Calculated band gap, electron affinity and ionisation energy of films with (11-20) faces

For 9 films with (11-20) faces, the band gap, electron affinity and ionisation energy were computed with r2SCAN+D3(BJ) using the unnamed code, and the results are collected in the following table. All structures were relaxed beforehand with r2SCAN, and these geometries were kept for the present calculations.

```
crystal             crystal structure    film  band gap (eV)  electron affinity (eV)  ionisation energy (eV)
ScGa3C3(11-20)                  P-6m2   8.6 Å            0.6                   3.453                     4.0
In3AsP2(11-20)                   P3m1   6.4 Å            0.9                   4.458                     5.3
In5P3N2(11-20)                    R3m   7.8 Å            0.9                   4.498                     5.4
ZnCdTe2(11-20)                   P3m1  13.3 Å            1.9                   3.564                     5.5
Zn5Te4Se(11-20)                   R3m   8.5 Å            2.2                   3.306                     5.5
ZnCdSeS(11-20)                    R3m  10.0 Å            2.0                   4.012                     6.0
Zn2Cd3Se2S3(11-20)                R3m   6.1 Å            2.2                   3.824                     6.0
LuGaO3(11-20)                     R3c   5.4 Å            3.2                   3.351                     6.6
CdSnO3(11-20)                     R-3   5.5 Å            1.8                   5.036                     6.9
```

The band gaps roughly follow the ionisation energies, with the larger band gaps found mostly among the crystals of higher ionisation energy. A counterexample is CdSnO3(11-20), whose ionisation energy (6.9 eV) is higher than that of Zn5Te4Se(11-20) (5.5 eV) but whose band gap (1.8 eV) is smaller than the value for Zn5Te4Se(11-20) (2.2 eV). The band gaps range from 0.6 eV for ScGa3C3(11-20) to 3.2 eV for LuGaO3(11-20).